# Computed elastic constant C12 and maximum zone-centre phonon frequency without LO shift of selected crystals of space group P6/mmm

Below are the elastic constant C12 and maximum zone-centre phonon frequency without LO shift of 8 crystals of space group P6/mmm. The values are results of LDA calculations carried out with GPAW 26.7.0.

```
crystal  C12 (GPa)  max. phonon at Γ, no LO shift (cm⁻¹)
Ti           100.9                                 224.7
MgTiB4        48.2                                 904.7
MgB2          67.8                                 711.3
ScB2          54.2                                 801.0
LuB2          54.1                                 721.8
LaGa2         47.0                                 254.2
YB2           50.9                                 637.1
TaB2         152.9                                 826.5
```

The elastic constant C12 ranges from 47.0 GPa for LaGa2 to 152.9 GPa for TaB2. Comparing the elastic constant C12 with the maximum zone-centre phonon frequency without LO shift for these crystals gives no clear relation.